### Computed density and lattice parameter a of crystals with the fcc structure

For 7 crystals with the fcc structure the density and lattice parameter a were computed with PBEsol+D3(BJ)+ATM, using GPAW, and the results are listed below.

| crystal | density (g/cm³) | a (Å) |
|---|---|---|
| Rh | 12.79 | 3.767 |
| Ir | 23.16 | 3.806 |
| Pd | 12.44 | 3.844 |
| Pt | 21.98 | 3.892 |
| Al | 2.86 | 3.974 |
| Ti | 5.00 | 3.990 |
| In | 7.86 | 4.595 |

The density is highest for Ir, with 23.16 g/cm³, and lowest for Al, with 2.86 g/cm³. In most cases, a crystal whose lattice parameter a is larger has a density that is lower. In goes against this. Its lattice parameter a is larger than that of Al (4.595 Å against 3.974 Å), yet its density is higher (7.86 g/cm³ against 2.86 g/cm³).